Below are band gap, bulk modulus and density of 15 crystals that contain carbon. All values come from r2SCAN+D3(BJ) calculations in VASP.

| crystal | structure | band gap (eV) | bulk modulus (GPa) | density (g/cm³) |
|---|---|---|---|---|
| Se2C | rutile | 2.45 | 5.5 | 3.1 |
| CS2 | rutile | 3.16 | 5.8 | 1.6 |
| SeCO | R3m | 4.25 | 7.3 | 2.6 |
| CSO | R3m | 5.06 | 7.7 | 1.6 |
| TeCO | R3m | 3.03 | 8.0 | 3.2 |
| CO2 | rutile | 7.18 | 10.7 | 1.8 |
| Au2C2SN2O | Pm | 1.88 | 16.8 | 5.9 |
| Ag2C2SN2O | Pm | 2.27 | 19.8 | 4.0 |
| AgCNO | P2_1/m | 3.36 | 24.6 | 4.4 |
| AgCSN | P2_1/m | 2.33 | 36.5 | 3.8 |
| Si2SnC | I-42d | 0.28 | 118.5 | 4.6 |
| Si4GeSnC2 | I-4 | 0.37 | 126.1 | 4.3 |
| Si2GeC | I-42d | 0.73 | 140.3 | 4.0 |
| SnC | zinc blende | 1.01 | 143.7 | 6.8 |
| SiC | zinc blende | 1.72 | 231.3 | 3.3 |

The highest bulk modulus is found for SiC and the lowest bulk modulus for Se2C, at 231.3 GPa and 5.5 GPa. A higher bulk modulus generally goes with a smaller band gap in this set. One exception is CO2 compared with Se2C: its bulk modulus is higher (10.7 GPa against 5.5 GPa), but its band gap is larger (7.18 eV against 2.45 eV). The tendency also fails for SiC and Si2SnC. With bulk modulus values of 231.3 GPa and 118.5 GPa, SiC has the higher bulk modulus, yet its band gap, 1.72 eV, is larger than that of Si2SnC, 0.28 eV.